## Table of formation energy and mean nearest-neighbour distance for crystals that contain nickel

The unnamed code was used with PBEsol to calculate the formation energy and mean nearest-neighbour distance of 10 crystals that contain nickel. The table gives the results. The column of mean atomic mass is not output of the calculations. It is taken from the formula.

```
crystal             formation energy (eV/atom)  mean atomic mass (u)  mean nearest-neighbour distance (Å)
NiRh2 (Immm)                            0.0338                  88.2                                2.574
In4Ni7Au (P2/m)                        −0.0950                  88.9                                2.562
Al3Ni2Au3 (P4mm)                       −0.3291                  98.7                                2.560
NbAl3Ni2 (P4/mmm)                      −0.5617                  48.5                                2.531
AlNiRu (P3m1)                          −0.1623                  62.2                                2.503
Ga2CoNi (P4/mmm)                       −0.3692                  64.3                                2.474
ZnNi (CsCl type)                       −0.2554                  62.0                                2.461
LiAlNi4Se8 (F-43m)                     −0.4206                  64.3                                2.386
NiSi (Pmmn)                            −0.5460                  43.4                                2.330
Ni3PdSi3Ge (Pm)                        −0.5254                  54.9                                2.316
```

In most pairs of crystals, the one with the higher mean atomic mass also has the larger mean nearest-neighbour distance. Check LiAlNi4Se8 and NbAl3Ni2 for yourself. LiAlNi4Se8 has the higher mean atomic mass (64.3 u, against 48.5 u for NbAl3Ni2), yet its mean nearest-neighbour distance (2.386 Å) is smaller than that of NbAl3Ni2 (2.531 Å). NiRh2 has the largest mean nearest-neighbour distance in the table, at 2.574 Å. Ni3PdSi3Ge has the smallest, at 2.316 Å.